## Table of maximum zone-centre phonon frequency without LO shift, minimum optical phonon frequency and lattice parameter a for crystals of space group P4/nmm that contain silicon

Here we collect calculated maximum zone-centre phonon frequency without LO shift, minimum optical phonon frequency and lattice parameter a for 7 crystals of space group P4/nmm that contain silicon. The calculations used PBE and were run in GPAW.

| crystal | max. phonon at Γ, no LO shift (cm⁻¹) | min. optical phonon at Γ (cm⁻¹) | a (Å) |
|---|---|---|---|
| ZrSiO | 492.82 | 146.45 | 3.31 |
| ZrSiS | 343.88 | 129.90 | 3.55 |
| MoSiAs | 436.07 | 123.00 | 3.47 |
| WSiAs | 437.15 | 111.39 | 3.49 |
| NaAlSi | 393.83 | 106.52 | 4.14 |
| NbSiAs | 408.78 | 100.27 | 3.51 |
| WMoSi4 | 435.51 | 97.67 | 3.23 |

Crystals with a larger lattice parameter a mostly have a lower maximum zone-centre phonon frequency without LO shift, though this is a tendency and not a strict rule. The trend does not hold for WSiAs and WMoSi4. The lattice parameter a is 3.49 Å for WSiAs and 3.23 Å for WMoSi4, while the maximum zone-centre phonon frequency without LO shift is 437.15 cm⁻¹ and 435.51 cm⁻¹ respectively, so the maximum zone-centre phonon frequency without LO shift of WSiAs is higher.